**Films with (11-20) faces compared by minimum direct gap and ionisation energy**

Listed here are 11 films with (11-20) faces together with their minimum direct gap and ionisation energy, each obtained from an r2SCAN calculation in VASP. Structural relaxation was done separately, with PBEsol, prior to the calculations reported here.

| crystal | crystal structure | film | minimum direct gap (eV) | ionisation energy (eV) |
|---|---|---|---|---|
| CdS(11-20) | wurtzite | 8.3 Å | 2.34 | 6.4 |
| Al2SbAs(11-20) | R3m | 10.5 Å | 1.20 | 5.2 |
| In2PN(11-20) | R3m | 7.6 Å | 0.90 | 5.3 |
| SiGe4Sn(11-20) | P3m1 | 8.2 Å, H-capped | 1.43 | 4.7 |
| CaAlAs(11-20) | P3m1 | 4.0 Å | 0.92 | 3.8 |
| SnGeSiC(11-20) | P3m1 | 7.4 Å | 0.47 | 4.7 |
| AlGaSbAs(11-20) | P3m1 | 4.2 Å | 1.87 | 5.6 |
| HfTeO(11-20) | P3m1 | 7.1 Å | 1.91 | 5.9 |
| Al2PN(11-20) | R3m | 5.2 Å | 1.15 | 5.4 |
| AlH3(11-20) | R-3c | 11.0 Å | 3.05 | 6.9 |
| Al4GaP5(11-20) | R3m | 7.7 Å | 1.85 | 6.0 |

No crystal here exceeds AlH3(11-20) in ionisation energy, and none falls below CaAlAs(11-20), whose value of 3.8 eV compares with 6.9 eV for AlH3(11-20). Sorting the table by ionisation energy shows the minimum direct gap changing in the same direction in most cases, if not in all. Compare In2PN(11-20) with SiGe4Sn(11-20). The former has the higher ionisation energy, 5.3 eV against 4.7 eV, but its minimum direct gap is smaller, 0.90 eV against 1.43 eV. Separating out the 3 crystals that contain arsenic gives a mean ionisation energy of 4.9 eV for that group and 5.7 eV for the remainder.